The table below lists the lattice parameter a and effective hole mass of 10 crystals of space group R3m, as they were calculated with r2SCAN+D3(BJ) in GPAW. The mean atomic mass listed in the table followed from the formula alone, not from the calculations.

```
crystal  a (Å)  hole mass (mₑ)  mean atomic mass (u)
HgSnSe2   4.20           0.308                 119.3
GaTe      4.06           0.237                  98.7
InSe      4.01           0.221                  96.9
In2SeS    3.94           0.279                  85.2
GaSe      3.76           0.309                  74.3
Al2TeSe   3.91           0.432                  65.1
Ga2SeS    3.67           0.393                  62.6
GaInS2    3.72           0.396                  62.2
MoS2      3.17           0.710                  53.4
Al2SeS    3.65           0.591                  41.2
```

Crystals with a larger effective hole mass tended to have a lower mean atomic mass. An exception was found in HgSnSe2 and InSe. Although the effective hole mass was larger for HgSnSe2 (0.308 mₑ) than for InSe (0.221 mₑ), the mean atomic mass of HgSnSe2 was higher: 119.3 u against 96.9 u. Of all the crystals listed, MoS2 had the largest effective hole mass and InSe the smallest. Crystals that contain sulfur, of which there were 5, had a mean effective hole mass of 0.474 mₑ, compared with 0.301 mₑ for all others. The series Al2SeS 0.591 mₑ, Ga2SeS 0.393 mₑ, In2SeS 0.279 mₑ showed a steady fall of the effective hole mass as one element was replaced by the next one down its group.